We calculated density of states near the Fermi level, mean nearest-neighbour distance and density for 14 crystals of space group P6_3/mmc with LDA in SIESTA, and the results are collected in the table below.

```
crystal	DOS within 0.2 eV of the Fermi level (states/eV per atom)	mean nearest-neighbour distance (Å)	density (g/cm³)
MoC	0.348	2.172	8.87
NiSi	0.483	2.222	4.89
AgSiB	0.143	2.253	6.02
Ti2AlC	0.334	2.272	4.18
Co2Ge	1.077	2.329	9.66
Nb2AlC	0.390	2.330	6.61
Li2Pt	0.151	2.434	9.26
Cu3Ir	0.893	2.533	13.52
Ni2SbTe2	0.502	2.559	8.22
LiMg2Pt	0.394	2.613	6.15
Mg2PtPb	0.191	2.698	9.37
Ti2In	1.308	2.722	6.68
Ti3Sn	1.015	2.853	6.43
Mg3Zn	0.317	2.891	3.12
```

For mean nearest-neighbour distance, the range runs from 2.172 Å for MoC up to 2.891 Å for Mg3Zn. We could not find any clear link between mean nearest-neighbour distance and density of states near the Fermi level in these results.